Work function and density of states near the Fermi level: calculated values for films with (111) faces

The 6 films with (111) faces in this table are compared by work function and density of states near the Fermi level. The calculations used revPBE and were run in SIESTA.

| crystal | film | work function (eV) | DOS within 0.2 eV of the Fermi level (states/eV per atom) |
|---|---|---|---|
| Fe2Au(111) | 7 Å, Fe at the surface | 4.01 | 1.372 |
| HfVIr6(111) | 9 Å, V at the surface | 4.58 | 1.128 |
| ZrHfIr6(111) | 9 Å, Zr at the surface | 4.19 | 1.098 |
| HfIr3(111) | 9 Å, Hf at the surface | 4.34 | 1.063 |
| HfTaIr6(111) | 9 Å, Ta at the surface | 4.61 | 1.019 |
| Au(111) | 7 Å, Au at the surface | 5.11 | 0.308 |

Sorted by work function, the crystals fall roughly into the reverse order by density of states near the Fermi level. A larger work function usually comes with a lower density of states near the Fermi level. Compare HfVIr6(111) (work function 4.58 eV, density of states near the Fermi level 1.128 states/eV per atom) with ZrHfIr6(111) (work function 4.19 eV, density of states near the Fermi level 1.098 states/eV per atom). The work function is larger for HfVIr6(111), but the density of states near the Fermi level is higher, contrary to the tendency. No crystal in the table exceeds the work function of Au(111), which is 5.11 eV, and none falls below that of Fe2Au(111), which is 4.01 eV.